Computed effective electron mass and band gap for crystals of 5 elements

The effective electron mass and band gap reported here for 13 crystals of 5 elements are calculated values. They were obtained with GPAW, using r2SCAN.

| crystal | structure | electron mass (mₑ) | band gap (eV) |
|---|---|---|---|
| Zn3CdTeSe2S | Cm | 0.132 | 1.3 |
| Li2HgSiTeSe3 | Cc | 0.148 | 1.3 |
| AlGaCu2Se2S2 | C2 | 0.173 | 1.3 |
| MgZn2CdSi2O8 | C2/m | 0.334 | 3.0 |
| MgHfCdGeO6 | R3 | 0.352 | 3.7 |
| CaZrHfPbO6 | F-43m | 0.389 | 3.6 |
| Cs3RbLi2In2I12 | R3m | 0.477 | 1.5 |
| RbCaCO3F | P-6m2 | 0.567 | 5.0 |
| K3TaNb2B2O12 | Amm2 | 0.638 | 2.7 |
| BaCaZrTiO6 | F-43m | 0.639 | 2.9 |
| LaLuScAlO6 | R3 | 0.778 | 4.4 |
| ScTaNbAlO8 | Cm | 1.209 | 3.8 |
| LuYTaNbO8 | P2 | 3.867 | 4.0 |

In general, a larger effective electron mass is accompanied by a larger band gap. One deviation from the trend is found when K3TaNb2B2O12 is compared with MgHfCdGeO6: with a larger effective electron mass (0.638 mₑ against 0.352 mₑ), K3TaNb2B2O12 nevertheless has a band gap that is smaller (2.7 eV against 3.7 eV). Averaged over the 9 crystals that contain oxygen, the band gap is 3.7 eV. For the other crystals, the average is 1.4 eV.